# Calculated work function and mean nearest-neighbour distance of films with (100) faces that contain tin

The table below lists work function and mean nearest-neighbour distance for 13 films with (100) faces that contain tin, all calculated at the PBE level with GPAW 26.7.0.

\begin{tabular}{lrrrr}
\hline
crystal & crystal structure & film & work function (eV) & mean nearest-neighbour distance (Å) \\
\hline
MnGeSn(100) & P4/nmm & 6.5 Å & 4.4 & 2.57 \\
Cu2AgAuSn2(100) & I4mm & 6.3 Å & 4.4 & 2.68 \\
Cu2AgSn(100) & P2\_1/m & 10.0 Å & 4.3 & 2.65 \\
SiGeSn2(100) & – & 11 Å, Ge at the surface & 4.2 & 2.77 \\
Ga2GeSn(100) & – & 11 Å, Ge at the surface & 4.2 & 2.77 \\
SiSn(100) & I-4m2 & 16.1 Å & 4.1 & 2.75 \\
Sn(100) & I4\_1/amd & 8.9 Å & 4.1 & 3.05 \\
Mg6SiGeSn(100) & Imm2 & 6.9 Å & 4.1 & 2.76 \\
GeSn(100) & Fmmm & 5.5 Å & 4.0 & 2.68 \\
GaSn(100) & I-4m2 & 8.3 Å & 4.0 & 2.83 \\
Ga2SnPb(100) & – & 11 Å, Pb at the surface & 3.9 & 3.05 \\
Al6Cd2Sn(100) & – & 9 Å, Sn at the surface & 3.9 & 2.81 \\
BaSn(100) & Cmcm & 10.7 Å & 2.9 & 3.27 \\
\hline
\end{tabular}

The largest mean nearest-neighbour distance in the table belongs to BaSn(100), at 3.27 Å, and the smallest to MnGeSn(100), at 2.57 Å. Crystals with a larger work function mostly have a smaller mean nearest-neighbour distance, though not in every case. For SiGeSn2(100) and GeSn(100), things go the other way: SiGeSn2(100) leads in work function with 4.2 eV against 4.0 eV, but its mean nearest-neighbour distance is larger, at 2.77 Å compared with 2.68 Å.